Results for crystals that contain nitrogen: density and volume per atom

For 6 crystals that contain nitrogen we compute the density and volume per atom with PBE in Quantum ESPRESSO. The table gives the values.

| crystal | structure | density (g/cm³) | volume per atom (Å³) |
|---|---|---|---|
| ZrHf2CN2 | P-3m1 | 11.11 | 12.165 |
| ZrN | rock salt | 7.21 | 12.122 |
| Zr4CN3 | R-3m | 7.03 | 12.367 |
| ZrTi2N3 | I4/mmm | 5.98 | 10.602 |
| Sc2GaInN4 | Cmmm | 5.96 | 11.511 |
| ScAl7N8 | Pm | 3.24 | 11.085 |

- Among the crystals, Zr4CN3 reaches the largest volume per atom with 12.367 Å³, while ZrTi2N3 shows the smallest volume per atom with 10.602 Å³.
- The table shows a tendency for the density to increase with the volume per atom.
- A case that does not fit is the comparison of Zr4CN3 (volume per atom 12.367 Å³, density 7.03 g/cm³) with ZrHf2CN2 (volume per atom 12.165 Å³, density 11.11 g/cm³), where the larger volume per atom is accompanied by a lower density.
- We compute the density as mean atomic mass over volume per atom. Taking the mass in u and the volume in Å³, a factor of 1.6605 converts the result to g/cm³.
- Close values of the volume per atom (12.165 Å³ for ZrHf2CN2, 12.122 Å³ for ZrN) do not bring close values of the density, which are 11.11 g/cm³ and 7.21 g/cm³.